**The density and mean nearest-neighbour distance of crystals that contain titanium**

None of the numbers in this table were measured. They are the density and mean nearest-neighbour distance of 9 crystals that contain titanium, computed with r2SCAN in VASP 6.6.1. Unlike the other columns, the mean atomic mass requires no calculation of the crystal. The formula alone fixes it.

```
crystal              mean atomic mass (u)  density (g/cm³)  mean nearest-neighbour distance (Å)
TiTaWMo (Pmmn)                        127           12.885                               2.7112
HfTiC (Cmmm)                           79            8.988                               2.1757
Zr3TiN4 (Imma)                         47            6.799                               2.2139
Y4Hf2TiSnO14 (C2/m)                    50            6.610                               2.0755
TiTaSi4 (P2_1/m)                       57            6.503                               2.4983
Ti5Te8 (C2/m)                          97            6.174                               2.7485
Ti3Ga (Cu3Au type)                     53            5.503                               2.8339
TiNbO4 (Cmmm)                          34            5.090                               1.9874
Ti2AlB6 (R-3m)                         21            4.077                               1.9420
```

The highest density belongs to TiTaWMo (12.885 g/cm³), while Ti2AlB6 has the lowest (4.077 g/cm³). As a rule of thumb, the density follows the mean atomic mass here. A crystal whose mean atomic mass is higher mostly has a density that is higher.

Compare Ti5Te8 and Zr3TiN4: the mean atomic mass is higher for Ti5Te8 (97 u, against 47 u), while the density is lower (6.174 g/cm³, against 6.799 g/cm³). Why is Ti5Te8 less dense than Zr3TiN4 despite its heavier atoms? The difference in volume per atom, 26.072 Å³ against 11.527 Å³, accounts for it fully.